### Data brief: volume per atom and density of crystals that contain strontium

Using VASP, r2SCAN calculations were carried out for 8 crystals that contain strontium. The table holds their calculated volume per atom and density. No calculation was needed for the mean atomic mass, which followed from the formula.

```
crystal               volume per atom (Å³)  density (g/cm³)  mean atomic mass (u)
SrPt2O6 (P-31m)                     14.168              7.5                  63.8
Sr3Sc2HfO9 (P-3m1)                  13.919              5.4                  45.0
SrCa3Se4 (Pm-3m)                    27.521              4.0                  65.5
Sr2Ti2P2OF2 (I4/mmm)                17.065              4.2                  43.0
Sr2Nb2O7 (Cmc2_1)                   13.904              5.1                  43.0
Sr3P4 (Fdd2)                        26.132              3.5                  55.3
BaSrNi2O4 (Amm2)                    14.863              5.7                  50.8
SrHfFe2O6 (R32)                     11.509              6.8                  47.4
```

Across the table, the volume per atom ranged from 11.509 Å³ for SrHfFe2O6 to 27.521 Å³ for SrCa3Se4. Crystals with a higher density mostly had a smaller volume per atom. Against this, SrPt2O6 had a higher density than Sr2Nb2O7 (7.5 g/cm³ and 5.1 g/cm³), while its volume per atom was larger (14.168 Å³ and 13.904 Å³). Density is mean atomic mass divided by volume per atom. For SrPt2O6 the larger volume per atom was outweighed by heavier atoms, 63.8 u on average compared with 43.0 u for Sr2Nb2O7, so SrPt2O6 was the denser of the two.